Comparing crystals that contain sodium by band gaps

For 9 crystals that contain sodium, the table gives the band gaps as calculated with r2SCAN. The calculations were run in the unnamed plane-wave code. Before these calculations, the structures had been relaxed with a different method, PBEsol. No calculation is involved in the mean atomic mass, which is obtained from the formula.

```
crystal,structure,mean atomic mass (u),band gap (eV)
Na2PbO2,P2_12_12_1,57,2.619
Na2GeO2,P2_12_12_1,30,3.080
Na2SnO2,P2_12_12_1,39,2.684
Na2F3,R-3c,21,0.000
NaTlPb2I6,P4/mmm,140,1.644
NaYCu5Ir5,Cmm2,116,0.000
Ba2NaTlI6,P4/mmm,126,2.961
Na4SnO4,P-1,31,2.710
Na5In3O4,Cm,44,0.000
```

Knowing the band gap of a crystal in this set says little about its mean atomic mass. The band gap decreases at each step of the series Na2GeO2 3.080 eV, Na2SnO2 2.684 eV, Na2PbO2 2.619 eV. In this series, one element moves down a group while the rest stay the same.